## Data on degree of spin polarisation near the Fermi level, density of states near the Fermi level and net spin moment per atom for crystals that contain cobalt

The table below holds the degree of spin polarisation near the Fermi level, density of states near the Fermi level and net spin moment per atom of 13 crystals that contain cobalt, obtained from r2SCAN calculations performed in VASP 6.6.1. The structures used here were obtained from an earlier relaxation with PBEsol. The mean atomic mass requires no calculation, as the formula determines it.

| crystal | structure | mean atomic mass (u) | degree of spin polarisation (%) | DOS within 0.2 eV of the Fermi level (states/eV per atom) | net moment per atom (μB) |
|---|---|---|---|---|---|
| Co2NiPt | P3m1 | 93 | 58 | 0.7 | 1.20 |
| CoNi | Fd-3m | 59 | 77 | 0.9 | 1.26 |
| FeCoNi2 | Pmm2 | 58 | 51 | 0.6 | 1.49 |
| CeCoSi | P4/nmm | 76 | 80 | 1.0 | 0.42 |
| Al2Co3Ni3 | P-6m2 | 51 | 62 | 0.7 | 0.62 |
| Fe3Co2Ni3 | P-4m2 | 58 | 59 | 0.7 | 1.72 |
| MnFeCo2Ni | Fmm2 | 57 | 37 | 0.9 | 1.95 |
| AlCo2Ni | P2_1/m | 51 | 42 | 0.6 | 0.85 |
| Mn2CoAuGe2 | P-6m2 | 85 | 31 | 0.5 | 1.41 |
| MnCo2Pd | P2_1/m | 70 | 53 | 0.8 | 1.77 |
| Fe3Co2Ni | P4/mmm | 57 | 66 | 0.8 | 2.19 |
| CoNiPt | P3m1 | 104 | 68 | 1.0 | 0.96 |
| CoNi2Cu2 | R3m | 61 | 61 | 0.8 | 0.58 |

The degree of spin polarisation near the Fermi level spans from 31 % for Mn2CoAuGe2 to 80 % for CeCoSi. In most cases, the density of states near the Fermi level is higher where the degree of spin polarisation near the Fermi level is higher. The trend does not hold for Al2Co3Ni3 and MnFeCo2Ni. Although the degree of spin polarisation near the Fermi level of Al2Co3Ni3 is higher (62 % versus 37 %), its density of states near the Fermi level, 0.7 states/eV per atom, is lower than that of MnFeCo2Ni, 0.9 states/eV per atom. The mean degree of spin polarisation near the Fermi level is 40 % among the 3 crystals that contain manganese and 62 % among the others.